Each row of the table is one of 14 crystals with the Heusler structure. The columns give the lattice parameter a, Debye temperature, elastic constant C12 and Young's modulus. These are results of MACE-MPA-0 calculations in MACE.

```
crystal  a (Å)  elastic Debye temperature (K)  C12 (GPa)  Young's modulus (GPa)
AlOs2Mo  6.104                            343      327.2                    248
TaAlRu2  6.181                            480      200.7                    374
TiTaRu2  6.238                            302      186.7                    161
Al2CoNi  5.738                            541      145.7                    215
Al2RhRu  6.001                            579      112.1                    342
LiTaRu2  6.127                            366      104.3                    209
TmInAu2  6.952                            177       74.9                     77
TbZn2Ga  6.643                            100       48.5                     14
LiMg2Hg  6.776                            227       35.6                     48
Li2LaGa  6.871                            298       34.1                     70
Li2LaAl  6.955                            362       28.0                     80
Li2LaIn  7.078                            317       26.9                     89
Li2LuMg  7.087                            231       25.6                     39
Li2LaCd  7.215                            162       16.5                     24
```

The Young's modulus and the Debye temperature tend to rise together. There may be exceptions. Not every pair follows the trend. For AlOs2Mo, the Young's modulus is 248 GPa and the Debye temperature is 343 K. For LiTaRu2, they are 209 GPa and 366 K. So AlOs2Mo has the higher Young's modulus but the lower Debye temperature. 4 crystals in the table contain ruthenium. Their mean Young's modulus is 272 GPa. The mean for the others is 90 GPa. The series Li2LaAl 80 GPa, Li2LaGa 70 GPa, Li2LaIn 89 GPa replaces one element by the next one down the group. The Young's modulus shows no steady trend.